The values of mean nearest-neighbour distance, band gap, electron affinity and surface energy shown here for 10 films that contain arsenic were obtained from calculations with PBEsol, run in VASP.

```
crystal             crystal structure    film  mean nearest-neighbour distance (Å)  band gap (eV)  electron affinity (eV)  surface energy (J/m²)
Ca2Si2As3Br3(010)                  Cm   6.2 Å                                 2.50          1.368                   3.966                  0.039
InAs(10-10)                  wurtzite   3.7 Å                                 2.60          1.371                   3.696                  0.419
Ga3In2SbAs4(11-20)                R3m   4.2 Å                                 2.47          1.375                   3.740                  0.456
AlGaSbAs(11-20)                   R3m   4.2 Å                                 2.46          1.437                   3.758                  0.534
In3As2N(100)                     Imm2   8.1 Å                                 2.29          0.756                   4.331                  0.556
AlIn2As3(100)                   I-4m2   8.4 Å                                 2.54          0.976                   4.048                  0.612
Ga3In2As4P(100)                 I-4m2   6.1 Å                                 2.49          0.165                   4.756                  0.692
AlAs(110)                 zinc blende  10.1 Å                                 2.44          0.688                   4.668                  0.815
YAsO4(001)                     I4_1/a  11.1 Å                                 1.81          3.683                   3.728                  0.837
Al2InAsP2(100)                   Imm2   6.0 Å                                 2.39          0.443                   4.966                  0.860
```

On the whole, band gap and electron affinity move in opposite directions here: where the band gap is larger, the electron affinity is mostly smaller. The tendency does not hold for AlGaSbAs(11-20) and InAs(10-10). Although the band gap of AlGaSbAs(11-20) is larger (1.437 eV compared with 1.371 eV), its electron affinity of 3.758 eV is larger than the 3.696 eV of InAs(10-10). Of the crystals in the table, 6 contain indium. Their mean band gap is 0.848 eV, against 1.794 eV for the others.